I ran r2SCAN calculations in the unnamed plane-wave code for 16 crystals that contain rhodium, and the table gives the resulting Debye temperature, basal-plane Drude plasma energy, basal-plane product of resistivity and mean free path and minimum optical phonon frequency.

| crystal | elastic Debye temperature (K) | basal-plane Drude plasma energy (eV) | basal-plane product of resistivity and mean free path (×10⁻¹⁶ Ω m²) | min. optical phonon at Γ (cm⁻¹) |
|---|---|---|---|---|
| PtRhRu2 (I4/mmm) | 481.89 | 8.9 | 4.0 | 152.35 |
| PtRhRu2 (P4mm) | 466.37 | 8.8 | 3.9 | 111.32 |
| PtRhIr2 (P4mm) | 400.01 | 8.2 | 4.3 | 90.86 |
| RhRu3 (P-6m2) | 524.64 | 8.1 | 4.8 | 124.73 |
| Pt2RhIr (P3m1) | 305.27 | 7.4 | 4.5 | 51.23 |
| TaRhRu2 (P4/mmm) | 441.78 | 7.1 | 5.8 | 126.43 |
| AgRh3 (P4/mmm) | 388.27 | 6.7 | 5.7 | 99.18 |
| Ag2RhIr (P3m1) | 295.51 | 6.3 | 6.7 | 53.30 |
| AlNiRh (P3m1) | 467.79 | 6.2 | 7.2 | 102.18 |
| Cu2RhIr (P3m1) | 385.56 | 6.2 | 6.9 | 79.20 |
| Al2RhRu (P4/mmm) | 548.71 | 6.0 | 10.1 | 158.98 |
| Cu2PtRh (I4/mmm) | 293.10 | 5.5 | 5.9 | 101.56 |
| Al3CoRh (P3m1) | 501.23 | 5.5 | 8.2 | 187.43 |
| TiAl2Rh (P4/mmm) | 482.09 | 5.3 | 8.8 | 151.07 |
| TaCo2Rh (P4/mmm) | 486.09 | 4.6 | 11.2 | 138.80 |
| TiTaAlRh (P4mm) | 398.93 | 3.8 | 12.5 | 112.67 |

On the whole, the Debye temperature follows the minimum optical phonon frequency: where the minimum optical phonon frequency is higher, the Debye temperature is usually higher too. An exception is PtRhRu2 (I4/mmm): its minimum optical phonon frequency (152.35 cm⁻¹) is higher than that of RhRu3 (124.73 cm⁻¹), yet its Debye temperature (481.89 K) is lower than that of RhRu3 (524.64 K).

A comparison of Cu2PtRh with Cu2RhIr also runs against the trend. With 101.56 cm⁻¹ against 79.20 cm⁻¹, Cu2PtRh has the higher minimum optical phonon frequency, but its Debye temperature of 293.10 K is lower than that of Cu2RhIr, which is 385.56 K. The minimum optical phonon frequency ranges from 51.23 cm⁻¹ for Pt2RhIr to 187.43 cm⁻¹ for Al3CoRh. A mean minimum optical phonon frequency of 68.65 cm⁻¹ is found for the 4 crystals that contain iridium, compared with 130.56 cm⁻¹ for the remainder. AlNiRh and Cu2PtRh are practically equal in minimum optical phonon frequency (102.18 cm⁻¹, 101.56 cm⁻¹) yet differ clearly in Debye temperature (467.79 K, 293.10 K).